Calculated mean nearest-neighbour distance, formation energy and density for 12 crystals of space group C2/m (r2SCAN, the unnamed code). Mean atomic masses were taken from the formulae and are not outputs of the runs.

| crystal | mean nearest-neighbour distance (Å) | formation energy (eV/atom) | mean atomic mass (u) | density (g/cm³) |
|---|---|---|---|---|
| HfTi5W2C8 | 2.168 | -0.8017 | 55.1 | 8.74 |
| Sr2HfSnO6 | 2.151 | -3.0783 | 56.8 | 7.01 |
| Zr2Cr2ReW | 2.729 | -0.0910 | 109.4 | 11.02 |
| Li3InCo2O6 | 1.971 | -1.7595 | 29.1 | 5.41 |
| Ge4Sn | 2.492 | 0.0347 | 81.8 | 5.41 |
| Sc5AlN6 | 2.181 | -2.0070 | 28.0 | 4.26 |
| VW3Si6Ge2 | 2.589 | -0.2125 | 76.4 | 9.29 |
| HfW2Si6 | 2.617 | -0.3010 | 79.4 | 9.22 |
| Zr5Nb2N7 | 2.232 | -1.7169 | 52.9 | 7.49 |
| Nb6C5N | 2.199 | -0.7858 | 52.6 | 7.81 |
| ScInN2 | 2.264 | -1.0206 | 46.9 | 6.49 |
| NiCu5 | 2.499 | 0.0158 | 62.7 | 9.28 |

The largest mean nearest-neighbour distance in the table is that of Zr2Cr2ReW (2.729 Å), the smallest that of Li3InCo2O6 (1.971 Å). On the whole, crystals with a higher formation energy also have a larger mean nearest-neighbour distance, though not without exception.

The trend fails for Ge4Sn and HfW2Si6. Although the formation energy of Ge4Sn is higher (0.0347 eV/atom, against -0.3010 eV/atom), its mean nearest-neighbour distance is smaller, at 2.492 Å against 2.617 Å. A further case: formation energy is -0.8017 eV/atom for HfTi5W2C8 and -1.7169 eV/atom for Zr5Nb2N7, so HfTi5W2C8 has the higher formation energy. Even so, the mean nearest-neighbour distance of HfTi5W2C8 (2.168 Å) is smaller than that of Zr5Nb2N7 (2.232 Å).